### Table of maximum shift of a host atom and outward shift of the neighbours for point defects in crystals that contain aluminium

This table contains maximum shift of a host atom and outward shift of the neighbours of 8 point defects in crystals that contain aluminium, computed at the PBEsol level with GPAW.

```
crystal    crystal structure                                                      defect  max. shift of a host atom (Å)  mean outward shift of neighbours (Å)
Al2Se3                    Cc                  Se vacancy (site 1 of 3), cell of 29 atoms                           0.51                                 -0.40
AlInAs2                  R3m                  In vacancy (site 1 of 2), cell of 31 atoms                           0.41                                 -0.34
LiAl                   Fd-3m                                Al vacancy, cell of 31 atoms                           0.40                                 -0.21
Al3As2P                 P3m1                  As vacancy (site 1 of 2), cell of 53 atoms                           0.33                                 -0.28
Al4As3P                 Amm2         Al vacancy (next to 2 As and 2 P), cell of 31 atoms                           0.26                                 -0.11
Al2AsP                   R3m  As-on-Al antisite (next to 1 As and 3 P), cell of 28 atoms                           0.15                                  0.13
AlIn5As5P                 Cm            P-on-As antisite (site 2 of 5), cell of 24 atoms                           0.07                                 -0.06
AlGaSbAs                 R3m                         Al-on-Ga antisite, cell of 28 atoms                           0.01                                  0.00
```

Where the maximum shift of a host atom is larger, the outward shift of the neighbours is usually smaller. One exception is given by the Al vacancy in LiAl and the As vacancy in Al3As2P, with values of maximum shift of a host atom of 0.40 Å and 0.33 Å and values of outward shift of the neighbours of -0.21 Å and -0.28 Å. Here the crystal with the larger maximum shift of a host atom, the Al vacancy in LiAl, has the larger outward shift of the neighbours. The Se vacancy in Al2Se3 shows the largest maximum shift of a host atom of the table and the Al-on-Ga antisite in AlGaSbAs the smallest.